**Crystals that contain chromium: degree of spin polarisation near the Fermi level, net spin moment per atom and density of states near the Fermi level**

For 10 crystals that contain chromium, degree of spin polarisation near the Fermi level, net spin moment per atom and density of states near the Fermi level were calculated with LDA, using SIESTA 5.4.2. The table gives the results. Before these calculations, all structures had been relaxed with PBE. Mean atomic mass is a property of the formula, not a result of these runs.

| crystal | structure | degree of spin polarisation (%) | mean atomic mass (u) | net moment per atom (μB) | DOS within 0.2 eV of the Fermi level (states/eV per atom) |
|---|---|---|---|---|---|
| CrSi | P6_3/mmc | 37.08 | 40.04 | 0.90 | 0.692 |
| CrCuAs | P-62m | 34.94 | 63.49 | 1.27 | 0.474 |
| CrFeAs | P-62m | 32.26 | 60.92 | 0.69 | 1.161 |
| CrCoAs | P-62m | 19.41 | 61.95 | 0.95 | 1.185 |
| Ti2CrN3 | Immm | 17.04 | 31.63 | 0.32 | 0.378 |
| MnCrTe2 | P4/mmm | 13.44 | 90.53 | 2.12 | 0.545 |
| V2CrN3 | Immm | 10.43 | 32.65 | 0.18 | 0.793 |
| TaCrN2 | P3m1 | 8.54 | 65.24 | 0.33 | 0.520 |
| Ti2CrN3 | I4/mmm | 7.04 | 31.63 | 0.34 | 0.374 |
| Ti4CrN5 | R-3m | 3.39 | 31.35 | 0.20 | 0.460 |

Mostly, the net spin moment per atom is larger in crystals whose mean atomic mass is higher. TaCrN2 and CrSi go against this. TaCrN2 has the higher mean atomic mass (65.24 u against 40.04 u), yet its net spin moment per atom is smaller: 0.33 μB against 0.90 μB. Mean net spin moment per atom: 0.27 μB for the 5 crystals that contain nitrogen, 1.19 μB for the others.